## Crystals that contain zirconium and their calculated volume per atom, transverse speed of sound, elastic constant C12 and shear modulus

The table below lists the volume per atom, transverse speed of sound, elastic constant C12 and shear modulus of 9 crystals that contain zirconium, all calculated with PBEsol in VASP 6.6.1.

```
crystal,volume per atom (Å³),transverse speed of sound (km/s),C12 (GPa),shear modulus (GPa)
ZrTiO4 (R-3m),10.0,4.2,167.02,99
ZrAl2 (cubic Laves),17.4,4.6,51.47,98
ZrS (WC type),17.3,4.0,98.01,95
BaCaZr2O6 (Fm-3m),14.3,4.2,78.91,94
Zr2HfC (P6_3/mmc),17.9,3.0,79.98,77
Zr3Ge3N8 (R-3m),11.8,3.5,151.83,76
Zr3Au (Pm-3n),20.2,2.5,73.51,60
ZrTiPd2Sn2 (P-4m2),20.1,2.7,81.76,57
ZrCdO3 (R-3),13.2,2.7,157.04,46
```

Among the entries, ZrTiO4 has the highest elastic constant C12 at 167.02 GPa, while ZrAl2 has the lowest, at 51.47 GPa. The elastic constant C12 and the volume per atom tend to move in opposite directions: where the elastic constant C12 is higher, the volume per atom is mostly smaller. This is not without exceptions. ZrTiPd2Sn2, whose elastic constant C12 of 81.76 GPa is higher than that of ZrAl2 (51.47 GPa), has a volume per atom of 20.1 Å³, which is larger than the 17.4 Å³ of ZrAl2. The 3 crystals that contain oxygen have a mean elastic constant C12 of 134.32 GPa, while the remaining ones average 89.43 GPa.